Point defects in crystals that contain indium compared by change in volume per atom, distance to the site's neighbours and substitution energy

This memo covers 10 point defects in crystals that contain indium. Their change in volume per atom, distance to the site's neighbours and substitution energy come from PBEsol calculations run in Quantum ESPRESSO and are given in the table that follows.

```
crystal,crystal structure,defect,change in volume (%),mean distance to neighbours (Å),substitution energy (eV)
AlInO3,P6_3/mmc,"N-doped, cell of 30 atoms",0.6,1.91,5.3
YGa2InN4,I-4,"Pb-doped, cell of 32 atoms",0.6,2.28,4.7
ZnIn4CdO8,F-43m,"H-doped, cell of 28 atoms",1.7,2.38,4.1
Al2InAs3,P3m1,"Pb-doped, −1% biaxial strain in the (0001) plane, cell of 24 atoms",2.1,2.73,1.8
InAs,zinc blende,"Pd-doped, cell of 32 atoms",-1.4,2.43,1.5
Ti3In,P6_3/mmc,"Mg-doped, cell of 24 atoms",0.1,2.92,1.4
GaIn2P3,P3m1,"Ge-doped, cell of 24 atoms",-0.8,2.39,0.9
In3P2N,Pm,"Ge-doped, cell of 24 atoms",5.5,2.58,0.7
GaInO3,R32,"F-doped, cell of 40 atoms",1.8,2.14,0.2
InMo6Se8,R-3,"S-doped, cell of 30 atoms",-0.8,2.37,-0.5
```

Of the crystals listed, Mg-doped Ti3In has the largest distance to the site's neighbours (2.92 Å) and N-doped AlInO3 has the smallest distance to the site's neighbours (1.91 Å). Knowing the distance to the site's neighbours of a crystal in this set does not tell you much about its substitution energy.

For the 3 crystals that contain oxygen, the mean distance to the site's neighbours comes to 2.14 Å. For all others it comes to 2.53 Å. H-doped ZnIn4CdO8 and Ge-doped GaIn2P3 are close in distance to the site's neighbours, at 2.38 Å and 2.39 Å, while their substitution energy differs noticeably: 4.1 eV for H-doped ZnIn4CdO8, 0.9 eV for Ge-doped GaIn2P3. The defects are neutral, and their energies are for atoms exchanged with the pure elements.